### Point defects in crystals that contain nickel and their defect formation energy, maximum gap near the Fermi level, maximum shift of a host atom and outward shift of the neighbours

The table below lists 6 point defects in crystals that contain nickel with their defect formation energy, maximum gap near the Fermi level, maximum shift of a host atom and outward shift of the neighbours. All values were calculated with r2SCAN in the unnamed code.

```
crystal      crystal structure                                       defect  defect formation energy (eV)  max. gap near the Fermi level (eV)  max. shift of a host atom (Å)  mean outward shift of neighbours (Å)
Na2NiO2                   Immm                 Ni vacancy, cell of 34 atoms                          3.26                               1.177                           0.33                                  0.28
CsRbNi2Cl6               P-6m2   Cl vacancy (site 2 of 2), cell of 29 atoms                          2.68                               1.113                           0.19                                  0.07
ScNiSb            half-Heusler          Sb-on-Sc antisite, cell of 48 atoms                          3.66                               0.340                           0.07                                 −0.01
ZrHf2Ni4Sb4              I-42m          Sb-on-Hf antisite, cell of 33 atoms                          3.40                               0.423                           0.07                                 −0.03
Ti2AlNi2P                  R3m  Ti vacancy (10-fold site), cell of 23 atoms                          4.13                               0.370                           0.33                                 −0.03
KNiF3         cubic perovskite                  F vacancy, cell of 39 atoms                          5.79                               1.515                           0.09                                 −0.05
```

The Ni vacancy in Na2NiO2 comes out on top in outward shift of the neighbours, at 0.28 Å, while the F vacancy in KNiF3 sits at the bottom with −0.05 Å. If you compare pairs of crystals, the one with the higher defect formation energy mostly has the smaller outward shift of the neighbours. Compare the Ni vacancy in Na2NiO2 with the Cl vacancy in CsRbNi2Cl6: the Ni vacancy in Na2NiO2 has a higher defect formation energy (3.26 eV versus 2.68 eV), and still its outward shift of the neighbours of 0.28 Å is larger than the 0.07 Å of the Cl vacancy in CsRbNi2Cl6. The defect energies are for neutral defects, with atoms exchanged with the pure elements.